Point defects in crystals that contain magnesium compared by distance to the site's neighbours, change in volume per atom and maximum gap near the Fermi level

Take 11 point defects in crystals that contain magnesium. Their distance to the site's neighbours, change in volume per atom and maximum gap near the Fermi level, as listed below, were obtained from PBEsol calculations in the unnamed code.

```
crystal     crystal structure                                                                 defect  mean distance to neighbours (Å)  change in volume (%)  max. gap near the Fermi level (eV)
MgHgTe2                 I-42d                                                                 10% Ag                           2.7271                -0.567                                0.65
Mg3Zn3SeS5               P3m1                                             Li-doped, cell of 36 atoms                           2.4495                -0.090                                1.99
Mg2Si2AsP3                 C2                                                                4.17% S                           2.4405                -0.414                                1.09
MgScGaSnN4                 Pm                                              S-doped, cell of 32 atoms                           2.4358                 4.269                                1.22
Mg2AsI                   P3m1  Al-doped, −0.75% biaxial strain in the (0001) plane, cell of 36 atoms                           2.4219                 0.252                                0.81
Mg2TiO4                spinel                                                               3.12% Cl                           2.3916                 2.120                                3.55
MgAl2O4                spinel                                                               3.12% Se                           2.3675                 2.672                                3.70
MgMoO4                   C2/m                                             In-doped, cell of 24 atoms                           2.1502                 3.324                                3.41
MgF2                 P4_2/mnm                                             Zn-doped, cell of 24 atoms                           2.0319                 0.738                                5.83
Mg2ZnO3                  P2/m                                             Al-doped, cell of 48 atoms                           1.9683                 0.717                                2.52
MgO2                     Pa-3                                             Se-doped, cell of 48 atoms                           1.8199                 3.763                                3.00
```

MgHgTe2 with 10% Ag has the largest distance to the site's neighbours here, 2.7271 Å. Se-doped MgO2 has the smallest, 1.8199 Å. Put the maximum gap near the Fermi level next to the distance to the site's neighbours. Where the maximum gap near the Fermi level is larger, the distance to the site's neighbours is mostly smaller. Li-doped Mg3Zn3SeS5 and Al-doped Mg2AsI break the pattern. The maximum gap near the Fermi level of Li-doped Mg3Zn3SeS5 is larger: 1.99 eV against 0.81 eV. But its distance to the site's neighbours is larger: 2.4495 Å against 2.4219 Å.